Using VASP, the density and lattice parameter a of 13 crystals of the CsCl type were calculated with HSE06. The results are tabulated below. Unlike the other columns, the mean atomic mass follows from the formula alone.

| crystal | density (g/cm³) | a (Å) | mean atomic mass (u) |
|---|---|---|---|
| RbAu | 6.23 | 4.22 | 141.22 |
| PbS | 8.48 | 3.61 | 119.63 |
| SnTe | 7.06 | 3.87 | 123.16 |
| HfGe | 11.10 | 3.35 | 125.56 |
| CsAu | 6.46 | 4.39 | 164.94 |
| ZnO | 7.26 | 2.65 | 40.69 |
| CuI | 6.16 | 3.72 | 95.22 |
| HfN | 14.84 | 2.78 | 96.25 |
| TiSe | 6.53 | 3.18 | 63.42 |
| SnO | 7.55 | 3.09 | 67.35 |
| AgCl | 5.92 | 3.43 | 71.66 |
| MnO | 5.68 | 2.75 | 35.47 |
| BAs | 5.98 | 2.88 | 42.87 |

Of the listed crystals, CsAu has the largest lattice parameter a, at 4.39 Å, and ZnO the smallest, at 2.65 Å. In general, the lattice parameter a is larger where the mean atomic mass is higher. One exception is given by HfGe and CuI, with values of mean atomic mass of 125.56 u and 95.22 u and values of lattice parameter a of 3.35 Å and 3.72 Å. Here the crystal with the higher mean atomic mass, HfGe, has the smaller lattice parameter a. A further exception is given by HfN and TiSe: the mean atomic mass of HfN is higher (96.25 u against 63.42 u), yet its lattice parameter a is smaller (2.78 Å against 3.18 Å). A similar mean atomic mass, 95.22 u for CuI and 96.25 u for HfN, is accompanied by a clearly different lattice parameter a: 3.72 Å and 2.78 Å respectively.